**Table of minimum direct gap and effective electron mass, crystals that contain molybdenum**

Set: 13 crystals that contain molybdenum. Quantities: minimum direct gap and effective electron mass. Source: rev-vdW-DF2 calculations in CP2K. Mean atomic mass comes from the formula, not from the calculations.

| crystal | structure | minimum direct gap (eV) | mean atomic mass (u) | electron mass (mₑ) |
|---|---|---|---|---|
| MoTe2 | P6_3/mmc | 1.0 | 117 | 0.55 |
| MoSeS | Pm | 1.1 | 69 | 0.69 |
| MoO3 | Pnma | 2.6 | 36 | 0.93 |
| WMoS4 | P-6m2 | 1.5 | 68 | 0.60 |
| WMoTeSe3 | P3m1 | 0.7 | 107 | 0.74 |
| MoS2 | R3m | 1.7 | 53 | 0.67 |
| WMoSe3S | P2_1/m | 1.3 | 91 | 0.80 |
| WMoTe3S | Pmc2_1 | 0.9 | 116 | 0.62 |
| MoSeS | R3m | 1.6 | 69 | 0.64 |
| WMoTe2S2 | Cm | 1.1 | 100 | 0.55 |
| Mo2Te3Se | P3m1 | 0.8 | 109 | 0.51 |
| CdMoTeO6 | P-42_1m | 3.1 | 48 | 1.54 |
| W2Mo2Te7Se | P3m1 | 0.6 | 128 | 0.59 |

A higher mean atomic mass usually goes with a smaller effective electron mass in this table. The trend fails for WMoTeSe3 against WMoS4. Mean atomic mass: 107 u and 68 u. Effective electron mass: 0.74 mₑ and 0.60 mₑ. The effective electron mass of WMoTeSe3 is larger despite the higher mean atomic mass. The effective electron mass spans from 0.51 mₑ for Mo2Te3Se to 1.54 mₑ for CdMoTeO6.